Calculated band gap and effective electron mass for crystals that contain lanthanum

Using Quantum ESPRESSO 7.5 and AM05, I worked out the band gap and effective electron mass of 7 crystals that contain lanthanum. The results are gathered in the table. Before these calculations, I had relaxed the crystal structures with r2SCAN.

| crystal | band gap (eV) | electron mass (mₑ) |
|---|---|---|
| LaTeCl (P4/nmm) | 0.567 | 0.40 |
| LaCuSO (P4/nmm) | 1.631 | 0.60 |
| La2Se2S (P-3m1) | 1.757 | 0.55 |
| LaYMgO4 (I4mm) | 2.732 | 0.53 |
| LaMgScO4 (I4mm) | 2.752 | 0.63 |
| La2ScAlO6 (P4/mmm) | 2.846 | 0.54 |
| La2SiGeO7 (Cm) | 4.399 | 0.52 |

Knowing the band gap of a crystal in this table does not help much in guessing its effective electron mass. The largest band gap in the table belongs to La2SiGeO7, at 4.399 eV, and the smallest to LaTeCl, at 0.567 eV.

Band gaps calculated with AM05 are usually smaller than measured ones.